### Arsenic-doped crystals compared by substitution energy, distance to the site's neighbours and change in volume per atom

Calculations with PET-OMAD-S, run in UPET 0.3.1, provide the substitution energy, distance to the site's neighbours and change in volume per atom of the 12 arsenic-doped crystals in the table below.

| crystal | crystal structure | defect | substitution energy (eV) | mean distance to neighbours (Å) | change in volume (%) |
|---|---|---|---|---|---|
| Si3Ge2 | Cm | As-doped, cell of 30 atoms | 0.406 | 2.455 | 0.64 |
| PdPtSi2 | P2_1/m | As-doped, −3% biaxial strain in the (010) plane, cell of 32 atoms | 0.934 | 2.649 | 0.76 |
| Pd3P | Pnma | As-doped, cell of 32 atoms | 0.826 | 2.480 | 0.98 |
| TaNbMo4P6 | Cm | As-doped, cell of 24 atoms | 0.951 | 2.530 | 0.94 |
| Co2Ni2Si7Ge | Fmm2 | As-doped, cell of 24 atoms | 0.992 | 2.358 | 1.56 |
| GaN | zinc blende | As-doped, cell of 54 atoms | 3.367 | 2.241 | 2.99 |
| Si9Ge5 | R3m | As-doped, cell of 42 atoms | 0.432 | 2.429 | 0.12 |
| PbSe2 | I4/mcm | As-doped, cell of 24 atoms | 0.656 | 2.403 | -0.25 |
| NbSiC2 | P6_3mc | As-doped, cell of 32 atoms | 1.013 | 2.422 | 2.94 |
| SiGe7 | R3m | As-doped, cell of 32 atoms | 0.392 | 2.504 | 0.47 |
| SiGe2 | P3m1 | As-doped, cell of 36 atoms | 0.468 | 2.502 | 0.82 |
| Si7Ge3 | R3m | As-doped, cell of 30 atoms | 0.449 | 2.443 | 0.48 |

Crystals with a higher substitution energy mostly have a larger change in volume per atom as well. As-doped PbSe2 runs against this tendency: its substitution energy is higher than that of As-doped Si3Ge2 (0.656 eV against 0.406 eV), yet its change in volume per atom is smaller (-0.25 % against 0.64 %).

The defect energies refer to neutral defects, with atoms exchanged with the pure elements.